### Point defects in crystals that contain niobium: density of states near the Fermi level, distance to the site's neighbours and change in volume per atom

This table contains 11 point defects in crystals that contain niobium. Their density of states near the Fermi level, distance to the site's neighbours and change in volume per atom were not taken from experiment but calculated with r2SCAN+rVV10 in VASP.

| crystal | crystal structure | defect | DOS within 0.4 eV of the Fermi level (states/eV per atom) | mean distance to neighbours (Å) | change in volume (%) |
|---|---|---|---|---|---|
| NbCr2 | cubic Laves | Ti-doped, cell of 24 atoms | 0.843 | 2.87 | -0.48 |
| NbReSi | P-62m | 16.7% Hf | 0.471 | 2.82 | 0.75 |
| NbMoTe2Se2 | P-6m2 | Sb-doped, cell of 24 atoms | 0.423 | 2.78 | 3.54 |
| HfNbS4 | P-3m1 | 25% Bi | 0.393 | 3.03 | 9.18 |
| NbW3Se8 | Pmm2 | 6.25% P | 0.381 | 2.41 | -0.91 |
| Ta3Nb2C5 | C2/m | 16.7% W | 0.328 | 2.22 | -0.69 |
| NbWSe4 | P-3m1 | 16.7% Bi | 0.313 | 2.84 | 2.47 |
| NbMo3S8 | Pmm2 | Sb-doped, cell of 24 atoms | 0.247 | 2.83 | 2.93 |
| TaNb3As2P2 | Cm | 16.7% S | 0.240 | 2.55 | -0.16 |
| NbMnBr6 | P-31m | 16.7% S | 0.066 | 2.39 | -1.31 |
| NbW3S8 | Imm2 | 12.5% Cl | 0.011 | 2.49 | 0.36 |

The distance to the site's neighbours and the change in volume per atom largely increase together: the larger the change in volume per atom, the larger the distance to the site's neighbours in most cases. Against this tendency, the distance to the site's neighbours of Sb-doped NbMoTe2Se2 (2.78 Å) is smaller than that of Ti-doped NbCr2 (2.87 Å), even though the change in volume per atom of Sb-doped NbMoTe2Se2 (3.54 %) is larger than that of Ti-doped NbCr2 (-0.48 %). The largest change in volume per atom in the table is found for HfNbS4 with 25% Bi (9.18 %), the smallest for NbMnBr6 with 16.7% S (-1.31 %).